Listed below are 10 films that contain magnesium together with their ionisation energy and electron affinity, each obtained from a PBE+D3 calculation in SIESTA. Each structure had already been relaxed with PBEsol, and these calculations were performed on the resulting geometries.

| crystal | crystal structure | film | ionisation energy (eV) | electron affinity (eV) |
|---|---|---|---|---|
| Mg2SiSnN4(100) | I-4 | 11.8 Å | 5.02 | 4.817 |
| MgHg4S5(100) | I-4m2 | 8.3 Å | 5.51 | 4.215 |
| Mg2Cd2HgS5(11-20) | R3m | 8.2 Å | 5.85 | 3.774 |
| MgCd4Se4S(100) | Imm2 | 6.4 Å | 5.45 | 3.726 |
| MgZn3HgS5(11-20) | R3m | 7.8 Å | 5.94 | 3.668 |
| MgCdTeS(11-20) | P3m1 | 8.6 Å | 5.73 | 3.593 |
| MgGeN2(010) | Pna2_1 | 6.6 Å | 5.24 | 3.140 |
| MgSiO3(001) | C2/c | 7.4 Å | 5.74 | 2.667 |
| MgSiN2(100) | Pna2_1 | 5.3 Å | 4.67 | 2.163 |
| MgO(001) | rock salt | 12.6 Å | 5.07 | 1.015 |

Within this set, knowing the ionisation energy of a crystal says little about its electron affinity.